## Maximum zone-centre phonon frequency without LO shift, volume per atom and bulk modulus in a set of crystals that contain magnesium

We calculated the maximum zone-centre phonon frequency without LO shift, volume per atom and bulk modulus of 10 crystals that contain magnesium with PET-OMAD-S, using UPET. The table shows the results.

| crystal | structure | max. phonon at Γ, no LO shift (cm⁻¹) | volume per atom (Å³) | bulk modulus (GPa) |
|---|---|---|---|---|
| Cs2Mg5Sn3 | I4/mmm | 260 | 30.69 | 20.5 |
| MgAg2 | Immm | 231 | 17.19 | 81.9 |
| BaMg2N2 | P2/m | 650 | 18.00 | 64.0 |
| SrMg2As2 | P-3m1 | 263 | 24.55 | 47.5 |
| YMg2PC | P4mm | 667 | 17.78 | 79.1 |
| MgTlH3 | cubic perovskite | 1169 | 12.56 | 40.9 |
| MgCd2Te3 | I-4m2 | 257 | 33.94 | 38.3 |
| Mg3Cd5Te8 | Cm | 258 | 33.90 | 38.1 |
| Li2Mg3As2Se | P4/mmm | 398 | 18.49 | 52.0 |
| MgCd2Te3 | P3m1 | 251 | 33.95 | 38.5 |

The bulk modulus ranges from 20.5 GPa for Cs2Mg5Sn3 to 81.9 GPa for MgAg2. As a tendency, the bulk modulus decreases as the volume per atom increases, so crystals with a larger volume per atom mostly show a lower bulk modulus. BaMg2N2 goes against this tendency: its volume per atom is larger than that of MgTlH3 (18.00 Å³ against 12.56 Å³), yet its bulk modulus is higher (64.0 GPa against 40.9 GPa). Taking the 3 crystals that contain cadmium separately, their mean bulk modulus is 38.3 GPa, compared with 55.1 GPa for the remaining crystals.